## Crystals of space group P4/mmm that contain silver: elastic constant C12 and basal-plane product of resistivity and mean free path

Each row of the table is one of 8 crystals of space group P4/mmm that contain silver. The columns give the elastic constant C12 and basal-plane product of resistivity and mean free path from PBEsol calculations. The unnamed code was used for all of them.

```
crystal	C12 (GPa)	basal-plane product of resistivity and mean free path (×10⁻¹⁶ Ω m²)
Al3NiAg2	115.9	12.877
TiAgIr2	184.6	8.973
Cu2AgRh	60.6	8.276
GaInAg2	70.6	7.732
Cu2AgIr	56.4	7.572
Cu5Ag	95.8	7.322
AgMo3	188.9	7.070
AgRu3	127.6	4.095
```

AgMo3 has the highest elastic constant C12 here, 188.9 GPa. Cu2AgIr has the lowest, 56.4 GPa. The basal-plane product of resistivity and mean free path does not follow the elastic constant C12 in any clear way. Neither rises nor falls with the other. Consider the 3 crystals that contain copper. Their elastic constant C12 averages 70.9 GPa. For all other crystals, the average is 137.5 GPa.